Computed volume per atom and density for a set of crystals that contain silicon

Here the calculated volume per atom and density are shown for 8 crystals that contain silicon. The values come from LDA calculations carried out in SIESTA 5.4.2. The mean atomic mass in the table is not a result of the calculations. It follows directly from the chemical formula.

\begin{tabular}{lrrrr}
\hline
crystal & structure & mean atomic mass (u) & volume per atom (Å³) & density (g/cm³) \\
\hline
SiC & rock salt & 20 & 8.097 & 4.11 \\
SiGe5N8 & Pm & 36 & 11.970 & 4.99 \\
ZrHfTiSiO8 & P2 & 39 & 11.643 & 5.63 \\
SiSn & I-4m2 & 73 & 21.032 & 5.79 \\
NbSi2 & Fddd & 50 & 14.229 & 5.80 \\
MoSi2 & I4/mmm & 51 & 13.099 & 6.43 \\
TiPtSi & Pnma & 90 & 14.308 & 10.49 \\
Hf2SiO & R-3m & 100 & 14.528 & 11.46 \\
\hline
\end{tabular}

Across most of the table, the crystals with a larger volume per atom are also the ones with a higher mean atomic mass. One exception is SiGe5N8 compared with ZrHfTiSiO8: its volume per atom is larger, 11.970 Å³ against 11.643 Å³, but its mean atomic mass of 36 u is lower than the 39 u of ZrHfTiSiO8. Looking at the volume per atom column, SiSn comes out on top with 21.032 Å³ and SiC at the bottom with 8.097 Å³. With LDA, the calculated volumes are usually a little smaller than the measured values, so the densities come out slightly high.